This table lists the distance to the site's neighbours and change in volume per atom of 15 point defects in crystals that contain oxygen, calculated with rigid-ion Morse in LAMMPS.

```
crystal   crystal structure                                                              defect  mean distance to neighbours (Å)  change in volume (%)
Si3SnO8                Cmmm                                          Ge-doped, cell of 24 atoms                             1.90                 1.449
ZnGeO3                  R3c                                          Si-doped, cell of 40 atoms                             1.86                −0.811
ZrSiO4               I4_1/a                                          Ge-doped, cell of 48 atoms                             1.72                 0.832
SrO               rock salt                                          Ca-doped, cell of 32 atoms                             2.48                −1.317
CaSnO3     cubic perovskite                                          Sr-doped, cell of 40 atoms                             2.86                 0.507
GeSnO4                 Cmmm                                          Si-doped, cell of 24 atoms                             1.88                −1.293
MgZn2O3                P3m1                                          Ni-doped, cell of 36 atoms                             1.98                 0.091
ZnO                wurtzite                                          Ca-doped, cell of 36 atoms                             2.22                 2.552
Al2O3                  C2/m                                          Er-doped, cell of 60 atoms                             2.07                 2.225
MgZn3O4               P-4m2                                          Ni-doped, cell of 32 atoms                             1.98                 0.115
SnO2               P4_2/mnm                                          Zr-doped, cell of 24 atoms                             2.09                 0.922
MgZnO2                 P3m1  Mn-doped, +3% biaxial strain in the (0001) plane, cell of 36 atoms                             2.09                 1.859
BaSnO3     cubic perovskite                                          Zr-doped, cell of 40 atoms                             2.09                 0.664
SiGeO4                 Cmmm                                          Ti-doped, cell of 24 atoms                             1.93                 1.401
Sr3Ca2O5               C2/m                                          Ba-doped, cell of 30 atoms                             2.62                 1.401
```

Ca-doped ZnO comes out on top for change in volume per atom with 2.552 %, while Ca-doped SrO sits at the bottom with −1.317 %. The distance to the site's neighbours doesn't follow the change in volume per atom in any obvious pattern across this table. The mean change in volume per atom is −0.234 % across the 3 crystals that contain germanium, compared with 0.942 % across the others.